Density of states near the Fermi level, density and mean nearest-neighbour distance for a set of crystals that contain phosphorus

Listed below are the density of states near the Fermi level, density and mean nearest-neighbour distance of 17 crystals that contain phosphorus, as calculated with WC in SIESTA 5.4.2. Unlike the other columns, the mean atomic mass was not calculated but taken from the formula.

| crystal | structure | DOS within 0.2 eV of the Fermi level (states/eV per atom) | density (g/cm³) | mean nearest-neighbour distance (Å) | mean atomic mass (u) |
|---|---|---|---|---|---|
| Ta2NbMoP4 | P3m1 | 0.318 | 9.17 | 2.4983 | 84.33 |
| HgPSe2 | R-3m | 0.448 | 7.50 | 2.7303 | 97.38 |
| LiCu4Bi2P | P4/mmm | 0.317 | 7.15 | 2.4809 | 88.76 |
| Zn3BiP | Pmm2 | 0.249 | 6.66 | 2.5131 | 87.22 |
| In4SbP2N | R3m | 0.127 | 5.39 | 2.4508 | 82.12 |
| Li2Ta2P3Cl3 | Amm2 | 0.384 | 5.32 | 2.5230 | 57.51 |
| BSbAsP | R3m | 0.230 | 5.31 | 2.1557 | 59.62 |
| ZrP2 | P6/mmm | 0.613 | 5.22 | 2.5423 | 51.06 |
| GaP | rock salt | 0.534 | 4.98 | 2.5605 | 50.35 |
| CaMnFeP2 | I-4m2 | 0.875 | 4.97 | 2.3677 | 42.56 |
| InSb2P3 | P-6m2 | 0.341 | 4.70 | 2.6724 | 75.21 |
| GaBAsP | R3m | 0.051 | 4.53 | 2.1665 | 46.61 |
| SnP3 | R-3m | 0.233 | 4.29 | 2.3625 | 52.91 |
| Al2SbP | P4/mmm | 0.512 | 4.26 | 2.7121 | 51.67 |
| Li2FeCoP2 | P-4m2 | 0.240 | 4.08 | 2.3299 | 31.77 |
| AlSb2P3 | P-6m2 | 0.300 | 4.01 | 2.5829 | 60.57 |
| NiSi2P3 | Imm2 | 0.239 | 3.33 | 2.2075 | 34.63 |

- Across the table, a larger mean nearest-neighbour distance is mostly found in crystals whose density of states near the Fermi level is higher.
- For CaMnFeP2 and AlSb2P3 the tendency is reversed: density of states near the Fermi level 0.875 states/eV per atom against 0.300 states/eV per atom, mean nearest-neighbour distance 2.3677 Å against 2.5829 Å, so CaMnFeP2 has the higher density of states near the Fermi level but the smaller mean nearest-neighbour distance.
- The highest density of states near the Fermi level in the table belongs to CaMnFeP2, at 0.875 states/eV per atom, and the lowest to GaBAsP, at 0.051 states/eV per atom.